This page collects the substitution energy and density of states near the Fermi level of 12 magnesium-doped crystals, as calculated with r2SCAN in GPAW.

| crystal | crystal structure | defect | substitution energy (eV) | DOS within 0.4 eV of the Fermi level (states/eV per atom) |
|---|---|---|---|---|
| TiCrB4 | P6/mmm | Mg-doped, cell of 24 atoms | 3.115 | 0.3 |
| TiWC | P3m1 | Mg-doped, cell of 27 atoms | 2.610 | 0.4 |
| HfTiSi3Ge | Cm | Mg-doped, cell of 24 atoms | 2.551 | 0.2 |
| TiSi | Cmmm | Mg-doped, cell of 32 atoms | 1.568 | 0.5 |
| Si5Sn3 | P3m1 | Mg-doped, cell of 32 atoms | 1.160 | 0.1 |
| CaCuP | P6_3/mmc | Mg-doped, cell of 24 atoms | 1.145 | 0.3 |
| Li2CuP | P6_3/mmc | Mg-doped, cell of 32 atoms | 0.928 | 0.1 |
| Si7Ge | R-3m | Mg-doped, cell of 32 atoms | -0.007 | 0.5 |
| Li2AgSn | F-43m | Mg-doped, cell of 32 atoms | -0.069 | 0.2 |
| Nb2Cd3P4 | P-43m | Mg-doped, cell of 36 atoms | -0.937 | 0.6 |
| GaInTe2 | R-3m | Mg-doped, cell of 28 atoms | -1.024 | 0.4 |
| Si3C | R3m | Mg-doped, cell of 28 atoms | -1.344 | 0.1 |

Set against each other, the density of states near the Fermi level and the substitution energy of these crystals show no clear connection.